For 9 crystals of four elements, the estimated Vickers hardness, Poisson's ratio and Debye temperature were calculated with PET-OMat-S in UPET. The results follow.

```
crystal	estimated Vickers hardness (GPa)	Poisson's ratio	elastic Debye temperature (K)
GaBSbAs (R3m)	7	0.23	354.29
Al2In2Sb3As (Fmm2)	4	0.27	237.95
AlGa2InSb4 (Pmm2)	4	0.26	228.56
Al2GaSbAs2 (I-4m2)	5	0.25	314.72
AlGaInN3 (Imm2)	13	0.26	567.28
In4SbAs2P (R3m)	3	0.29	220.70
AlGa2PN2 (I-4m2)	11	0.27	544.51
Al6Sb4AsP (Pm)	5	0.26	312.74
InBAsP (Ima2)	6	0.28	361.58
```

At the two ends of the range in Debye temperature stand AlGaInN3, with 567.28 K, and In4SbAs2P, with 220.70 K. Where the estimated Vickers hardness is higher, the Debye temperature is mostly higher too. GaBSbAs and InBAsP depart from this. GaBSbAs has the higher estimated Vickers hardness (7 GPa against 6 GPa), yet its Debye temperature is lower (354.29 K against 361.58 K). Crystals that contain antimony, 6 in number, show a mean Debye temperature of 278.16 K, while the others show 491.12 K.